# A table of defect formation energy, maximum shift of a host atom and maximum gap near the Fermi level for point defects in crystals that contain indium

The values in the following table, the defect formation energy, maximum shift of a host atom and maximum gap near the Fermi level of 18 point defects in crystals that contain indium, were obtained from PBE+D3(BJ) calculations in GPAW 26.7.0.

\begin{tabular}{lrrrrr}
\hline
crystal & crystal structure & defect & defect formation energy (eV) & max. shift of a host atom (Å) & max. gap near the Fermi level (eV) \\
\hline
GaInS2 & R3m & In-on-Ga antisite, cell of 28 atoms & 0.146 & 0.158 & 1.014 \\
GaIn3Se4 & P3m1 & In vacancy (site 3 of 3), cell of 31 atoms & 2.566 & 1.347 & 0.252 \\
Ga2In2SeS3 & P3m1 & Ga vacancy (site 1 of 2), +1.5\% biaxial strain in the (0001) plane, cell of 31 atoms & 2.974 & 1.047 & 0.325 \\
Ga2In2TeSe3 & P3m1 & Se vacancy (site 1 of 3), cell of 31 atoms & 2.294 & 0.283 & 0.222 \\
Ga7InSe8 & P3m1 & In-on-Ga antisite (site 7 of 7), cell of 48 atoms & 0.227 & 0.140 & 0.663 \\
Ga3InSe4 & P3m1 & In interstitial, −1\% biaxial strain in the (0001) plane, cell of 33 atoms & 1.974 & 0.442 & 0.804 \\
GaInSe2 & R3m & Se vacancy (next to 3 In), −1.6\% biaxial strain in the (0001) plane, cell of 27 atoms & 1.554 & 0.375 & 0.907 \\
Ga3InSe2S2 & P3m1 & Se-on-S antisite (next to 3 In), cell of 32 atoms & 0.357 & 0.032 & 0.915 \\
In2SeS & P-6m2 & Se interstitial, +0.8\% biaxial strain in the (0001) plane, cell of 33 atoms & 1.592 & 1.350 & 0.464 \\
GaIn3TeSe3 & P3m1 & Se vacancy (site 1 of 3), cell of 31 atoms & 2.372 & 0.274 & 0.272 \\
GaInSeS & P3m1 & Se vacancy (next to 3 Ga), cell of 31 atoms & 2.942 & 0.369 & 0.444 \\
Ga2InSe3 & P3m1 & In vacancy (site 2 of 2), cell of 35 atoms & 2.287 & 1.289 & 0.341 \\
Ga7InSe7S & P3m1 & Se vacancy (site 1 of 7), cell of 47 atoms & 2.869 & 0.368 & 0.444 \\
Ga3InTeSe3 & P1 & Se vacancy (site 6 of 6), cell of 31 atoms & 2.132 & 0.314 & 0.303 \\
Ga5InTe6 & Cm & In-on-Ga antisite (site 2 of 5), cell of 36 atoms & 0.234 & 0.201 & 0.698 \\
Ga2In2Se3S & P3m1 & Ga-on-In antisite (next to 1 Ga and 3 S), cell of 32 atoms & -0.175 & 0.146 & 0.617 \\
GaIn3Se3S & P3m1 & S vacancy, cell of 31 atoms & 2.884 & 0.764 & 0.429 \\
In4Se3S & P3m1 & S-on-Se antisite (site 3 of 3), cell of 32 atoms & -0.250 & 0.033 & 0.480 \\
\hline
\end{tabular}

Crystals with a higher defect formation energy tend to have a smaller maximum gap near the Fermi level. One exception is the Se vacancy in GaInSe2, which has a higher defect formation energy than the S-on-Se antisite in In4Se3S (1.554 eV against -0.250 eV) but a larger maximum gap near the Fermi level (0.907 eV against 0.480 eV).

The defects are neutral, and their energies refer to atoms exchanged with the pure elements.